Calculated density and volume per atom of crystals of two elements

This table gives calculated density and volume per atom for 14 crystals of two elements. The method is PBE, and the program is VASP 6.6.1. The column of mean atomic masses is derived from the formulas rather than computed.

```
crystal   structure  density (g/cm³)  mean atomic mass (u)  volume per atom (Å³)
SiSb          P-3m1              4.3                    75                 29.20
TaBe          Fd-3m             10.9                    95                 14.44
MnB6           Cmmm              3.7                    17                  7.68
Co4F          Im-3m              6.5                    51                 12.98
GaTl2      P4_2/nmc              8.9                   159                 29.83
NaLu      rock salt              5.2                    99                 31.78
Li4C         I4/mmm              1.0                     8                 13.35
PtGe         Pmc2_1             12.6                   134                 17.58
Ta2C3        P4/mmm             12.7                    80                 10.43
HfB5         P6/mmm              8.1                    39                  7.95
WP             Pnma             12.2                   107                 14.62
MoSb3    Cu3Au type              8.3                   115                 23.18
GeBr      NiAs type              4.5                    76                 28.10
Be2Co         P-3m1              5.0                    26                  8.46
```

Of all entries, NaLu shows the largest volume per atom and MnB6 the smallest volume per atom. In general, the volume per atom is larger where the mean atomic mass is higher, though not in every case. Compare WP with SiSb: a higher mean atomic mass for WP (107 u against 75 u) comes with a smaller volume per atom (14.62 Å³ against 29.20 Å³). As a rule, PBE gives slightly large volumes and hence slightly low densities.